**Crystals of three elements compared by density, mean nearest-neighbour distance and Fermi velocity**

Values for density, mean nearest-neighbour distance and Fermi velocity of 17 crystals of three elements come from PBEsol+D3(BJ) calculations run in GPAW. The mean atomic mass needs no calculation, just the formula.

| crystal | density (g/cm³) | mean nearest-neighbour distance (Å) | mean atomic mass (u) | mean Fermi velocity (×10⁵ m/s) |
|---|---|---|---|---|
| ZnSiN2 (P-6m2) | 4.524 | 1.800 | 30.37 | 5.3 |
| SrLiO2 (P4/mmm) | 4.108 | 2.102 | 31.64 | 2.4 |
| ZnGeN2 (P-6m2) | 5.584 | 1.862 | 41.51 | 3.7 |
| SrCuO2 (P4/mmm) | 5.986 | 2.098 | 45.79 | 6.7 |
| ZnSnN2 (P-6m2) | 6.231 | 1.970 | 53.03 | 3.0 |
| AlInSi (half-Heusler) | 4.539 | 2.723 | 56.63 | 9.7 |
| SrAgO2 (P4/mmm) | 6.688 | 2.216 | 56.87 | 8.3 |
| GaSbP2 (P-4m2) | 4.459 | 2.433 | 63.36 | 5.7 |
| Li2GaAu (F-43m) | 8.354 | 2.626 | 70.14 | 10.7 |
| Li2AuGe (F-43m) | 8.444 | 2.626 | 70.87 | 10.1 |
| Cu2PI (P3m1) | 5.779 | 2.280 | 71.24 | 4.7 |
| Li2AuSn (F-43m) | 8.591 | 2.745 | 82.39 | 10.8 |
| CdSnSe2 (P4/mmm) | 6.968 | 2.851 | 97.27 | 7.5 |
| InCu2Au (F-43m) | 12.337 | 2.677 | 109.72 | 13.0 |
| CdSnTe2 (P4/mmm) | 7.353 | 3.016 | 121.58 | 6.9 |
| CdAg2Au (P-3m1) | 13.047 | 2.859 | 131.28 | 11.5 |
| Ag2AuSn (P-3m1) | 12.274 | 2.843 | 132.85 | 11.5 |

The highest Fermi velocity belongs to InCu2Au (13.0 ×10⁵ m/s) and the lowest to SrLiO2 (2.4 ×10⁵ m/s). Crystals with a higher density mostly have a higher Fermi velocity too. One exception is ZnSnN2. Its density is higher than that of AlInSi (6.231 g/cm³ vs 4.539 g/cm³), but its Fermi velocity is lower (3.0 ×10⁵ m/s vs 9.7 ×10⁵ m/s).